For 15 crystals that contain indium, the maximum zone-centre phonon frequencies without LO shift were calculated with PBE+D3(BJ), using SIESTA 5.4.2. The results are given in the following table. Values of the mean atomic mass were taken from the chemical formula and did not come from the calculations.

```
crystal	max. phonon at Γ, no LO shift (cm⁻¹)	mean atomic mass (u)
InSb (wurtzite)	181.48	118
In2SbAs (P3m1)	206.16	107
InTe (P6_3/mmc)	209.18	121
InSe (P6_3/mmc)	227.13	97
GaInAs2 (R3m)	250.64	84
Ga3InTeSe3 (P3m1)	298.27	86
InP (zinc blende)	302.50	73
AlIn2Sb3 (I-4m2)	311.67	104
In5As4P (R3m)	311.68	90
InP (wurtzite)	327.54	73
GaInSbP (P3m1)	330.21	84
Al3InP4 (P-43m)	436.68	40
In2AsN (Pmn2_1)	469.48	80
InN (wurtzite)	541.29	64
InCuO2 (P6_3/mmc)	696.52	53
```

The highest maximum zone-centre phonon frequency without LO shift in the table was found for InCuO2 (696.52 cm⁻¹), the lowest for InSb (181.48 cm⁻¹). A tendency was apparent for the mean atomic mass to be lower in crystals whose maximum zone-centre phonon frequency without LO shift was higher. An exception to this tendency was AlIn2Sb3: its maximum zone-centre phonon frequency without LO shift was higher than that of GaInAs2 (311.67 cm⁻¹ against 250.64 cm⁻¹), yet its mean atomic mass was higher (104 u against 84 u).